Crystals that contain tellurium: band gap, volume per atom and density

Table 1 lists the band gap, volume per atom and density of 7 crystals that contain tellurium, calculated at the r2SCAN+rVV10 level with the unnamed code.

```
crystal             band gap (eV)  volume per atom (Å³)  density (g/cm³)
Ga2GeTe4 (R-3m)              0.00                 27.05              6.3
ZnSnTe2 (P-6m2)              1.00                 37.36              4.9
InTe (R3m)                   0.72                 35.77              5.6
Al8Te2Se3S3 (P3m1)           0.97                 25.20              3.3
Ga8Te2Se3S3 (P3m1)           1.04                 24.76              4.8
TaW3Te4Se4 (P3m1)            0.00                 23.49              9.2
In8Te2Se3S3 (P3m1)           0.72                 29.66              5.3
```

Crystals with a larger band gap tend to have a lower density. For ZnSnTe2 and Al8Te2Se3S3, the trend does not hold: the band gap is 1.00 eV for ZnSnTe2 and 0.97 eV for Al8Te2Se3S3, whereas the density is 4.9 g/cm³ and 3.3 g/cm³, respectively, so the density of ZnSnTe2 is higher. Averaged over the 3 crystals that contain sulfur, the band gap is 0.91 eV. The remaining ones average 0.43 eV. The band gap shows no steady trend down the group: Al8Te2Se3S3 0.97 eV, Ga8Te2Se3S3 1.04 eV, In8Te2Se3S3 0.72 eV.